### Sheets that contain sulfur: ionisation energy, electron affinity and effective hole mass

The table below lists the ionisation energy, electron affinity and effective hole mass of 6 sheets that contain sulfur, calculated with r2SCAN+rVV10 in VASP 6.6.1. All calculations start from geometries relaxed with r2SCAN+D3(BJ).

```
crystal          form  ionisation energy (eV)  electron affinity (eV)  hole mass (mₑ)
InS      single layer                     6.6                   4.346           4.036
PtSn2S6      2 layers                     6.6                   4.905           0.505
SnSeS        2 layers                     6.4                   5.265           0.367
HfSeS    single layer                     6.2                   5.109           0.225
WMoS4        2 layers                     5.6                   4.230           0.991
WS2          3 layers                     5.4                   4.011           0.735
```

A larger electron affinity generally goes together with a smaller effective hole mass in this table. InS and WS2 run against this tendency. InS has the larger electron affinity of the two (4.346 eV against 4.011 eV), yet its effective hole mass is larger (4.036 mₑ against 0.735 mₑ). SnSeS shows the largest electron affinity, 5.265 eV, whereas WS2 shows the smallest, 4.011 eV.